# Calculated effective electron mass and formation energy for crystals that contain fluorine

The effective electron mass and formation energy of 9 crystals that contain fluorine were calculated with r2SCAN in the unnamed plane-wave code and are gathered in the table that follows.

```
crystal     structure  electron mass (mₑ)  formation energy (eV/atom)
Cd2H3F          Pn-3m                 0.3                      −0.251
Rb5KF6           C2/m                 0.5                      −2.879
Na3ClF2          C2/c                 0.5                      −2.581
Na3ClF2          C2/m                 0.5                      −2.589
Ba4ClF7            Pm                 0.5                      −3.941
SrZnF4         Cmc2_1                 0.5                      −3.401
Cs2PtCl5F        I4mm                 1.1                      −1.658
MgMnF6          Fm-3m                 1.6                      −3.113
Nb2Ag2N3F3         C2                 1.6                      −1.424
```

No crystal here exceeds Cd2H3F in formation energy, and none falls below Ba4ClF7, whose value of −3.941 eV/atom compares with −0.251 eV/atom for Cd2H3F. Plotted against each other, the effective electron mass and the formation energy of these crystals scatter without a clear trend.